The table lists the formation energy, band gap and volume per atom of 6 crystals with the antifluorite structure, all calculated with PBE+D3 in CP2K. PBE+D3 usually gives band gaps that are smaller than the measured values.

```
crystal  formation energy (eV/atom)  band gap (eV)  volume per atom (Å³)
Ag2S                        -0.0378           0.00                19.505
Ga2Au                       -0.2473           0.00                18.990
Zn2Au                       -0.1456           0.00                18.145
Al2Au                       -0.4545           0.00                17.807
Ag2O                         0.1748           0.00                15.586
Na2O                        -1.2869           2.03                13.935
```

The volume per atom is largest for Ag2S and smallest for Na2O: 19.505 Å³ against 13.935 Å³. Where the volume per atom is larger, the band gap tends to be smaller. Splitting the table, we find a mean volume per atom of 18.314 Å³ among the 3 crystals that contain gold and 16.342 Å³ among the remaining ones.